**Maximum shift of a host atom and outward shift of the neighbours across silicon vacancies**

The table below has 6 silicon vacancies in it. The columns are maximum shift of a host atom and outward shift of the neighbours. None of it is measured. It all comes from PET-OMat-S+D3(BJ) runs in UPET.

| crystal | crystal structure | defect | max. shift of a host atom (Å) | mean outward shift of neighbours (Å) |
|---|---|---|---|---|
| Si3N4 | I-43d | Si vacancy, cell of 27 atoms | 0.151 | 0.13 |
| Si2GeN4 | Pm | Si vacancy (site 3 of 4), cell of 27 atoms | 0.187 | 0.13 |
| Si5GeN8 | Pm | Si vacancy (site 1 of 5), cell of 27 atoms | 0.227 | 0.11 |
| SiGe3O8 | P2/m | Si vacancy, cell of 47 atoms | 0.235 | 0.16 |
| Si4PbC5 | R3m | Si vacancy (site 4 of 4), cell of 29 atoms | 0.246 | 0.22 |
| MgZnSi2N4 | Pc | Si vacancy (site 1 of 2), cell of 31 atoms | 0.273 | 0.22 |

Put the outward shift of the neighbours next to the maximum shift of a host atom. Mostly, when one goes up, so does the other. But look at the Si vacancy in Si3N4 and the Si vacancy in Si5GeN8. The Si vacancy in Si3N4 has the larger outward shift of the neighbours, 0.13 Å against 0.11 Å. Yet its maximum shift of a host atom is smaller: 0.151 Å against 0.227 Å. Which crystal has the largest maximum shift of a host atom? That's the Si vacancy in MgZnSi2N4, at 0.273 Å. The smallest belongs to the Si vacancy in Si3N4, at 0.151 Å.